Values of work function and surface energy for 14 films that contain molybdenum are given below. They were calculated with the unnamed plane-wave code at the r2SCAN level.

```
crystal	crystal structure	film	work function (eV)	surface energy (J/m²)
Ti2Mo5(001)	C2/m	13.9 Å	3.79	3.2
Ta5W4Mo(110)	P4/mmm	9.1 Å	4.81	3.0
TiMo3C2N2(11-20)	P-3m1	5.7 Å	3.87	3.0
Ag2Mo3(100)	C2/m	6.8 Å	4.41	2.9
RuMo(11-20)	WC type	5.5 Å	4.37	2.8
MoP(11-20)	WC type	9.6 Å	4.59	2.6
W3MoSi8(010)	Cmmm	7.9 Å	4.56	2.6
MoN(11-20)	P6_3/mmc	4.3 Å	4.03	2.6
TiNbMo2(010)	Imm2	4.5 Å	4.37	2.6
VMo4Si2Ge(101)	I4/mcm	6.5 Å	4.29	2.2
MoSiGe(110)	I4mm	11.5 Å	4.14	2.1
TiAl4Mo(001)	C2/m	6.0 Å	4.19	1.8
ZrMoN2(11-20)	P-6m2	8.9 Å	3.73	1.8
Ti3MoSi2C6(100)	C2	4.8 Å	4.25	1.6
```

We find no clear trend of the work function with the surface energy in this set. Of all crystals listed, Ti2Mo5(001) has the highest surface energy (3.2 J/m²) and Ti3MoSi2C6(100) the lowest (1.6 J/m²). Averaged over the 4 crystals that contain silicon, the surface energy is 2.1 J/m². Over the remaining crystals it is 2.6 J/m².